Computed shear modulus, elastic constant C12 and maximum zone-centre phonon frequency without LO shift for a set of crystals that contain mercury

The data set covers 17 crystals that contain mercury. For each of them the shear modulus, elastic constant C12 and maximum zone-centre phonon frequency without LO shift were calculated in SevenNet 0.13.0 with SevenNet-0, and the results are listed in the table.

| crystal | shear modulus (GPa) | C12 (GPa) | max. phonon at Γ, no LO shift (cm⁻¹) |
|---|---|---|---|
| Mg3HgSe2S2 (P3m1) | 15 | 40.2 | 330.33 |
| CoHgPb4 (I422) | 6 | 44.0 | 154.20 |
| ZnCd2HgTe4 (P3m1) | 10 | 30.3 | 155.79 |
| Mg6HgO7 (I4/mmm) | 63 | 92.2 | 596.79 |
| Ag2HgSiTe4 (I-42m) | 8 | 32.6 | 314.07 |
| NaAuHg (P-6m2) | 12 | 43.8 | 124.61 |
| Ba3Mg2HgB3O9F3 (R3) | 19 | 68.1 | 1265.74 |
| HgSnCO (R3m) | 40 | 86.3 | 629.55 |
| CdHgTeS (R3m) | 9 | 29.3 | 227.39 |
| Be3HgSe2S2 (P3m1) | 28 | 39.8 | 598.70 |
| Zn2HgTe2Se (P3m1) | 13 | 30.6 | 173.93 |
| MgHgBi (half-Heusler) | 3 | 43.5 | 113.42 |
| Ca2Hg3Si (R-3m) | 9 | 39.1 | 183.34 |
| Cd7HgTe2S6 (P3m1) | 12 | 37.2 | 269.10 |
| LaAl3Hg (I4mm) | 13 | 62.4 | 327.51 |
| ScHgF4 (R-3m) | 11 | 78.2 | 467.24 |
| Zn5HgSe2S4 (P3m1) | 23 | 47.6 | 289.02 |

A higher shear modulus mostly goes together with a higher maximum zone-centre phonon frequency without LO shift in this set, with some exceptions. One departure from this trend is NaAuHg: its shear modulus of 12 GPa is higher than that of Ag2HgSiTe4 (8 GPa), yet its maximum zone-centre phonon frequency without LO shift, 124.61 cm⁻¹, is lower than the 314.07 cm⁻¹ of Ag2HgSiTe4. The shear modulus is highest for Mg6HgO7, with 63 GPa, and lowest for MgHgBi, with 3 GPa.